Listed here are 10 crystals of space group P4/nmm that contain germanium together with their volume per atom and net spin moment per atom, each obtained from a PBE+U calculation in VASP 6.6.1.

```
crystal    volume per atom (Å³)  net moment per atom (μB)
GdPt3Ge                   18.88                       1.4
EuPdRhGe2                 19.42                       1.4
EuZn2GaGe                 20.28                       1.4
EuIr2SiGe                 18.36                       1.4
Cd2FeGeO5                 13.54                       0.4
Mg2CrGeO5                 11.85                       0.4
EuZn2Ge2                  20.54                       0.0
Mn2CdGeO5                 13.18                       0.0
EuCdAu2Ge                 23.58                       0.0
Ni3GeO5                   11.19                       0.0
```

Of the crystals in the table, EuCdAu2Ge has the largest volume per atom, at 23.58 Å³, and Ni3GeO5 has the smallest, at 11.19 Å³. No consistent pattern links the net spin moment per atom to the volume per atom among these crystals. A mean volume per atom of 12.44 Å³ is found for the 4 crystals that contain oxygen, compared with 20.18 Å³ for all other entries.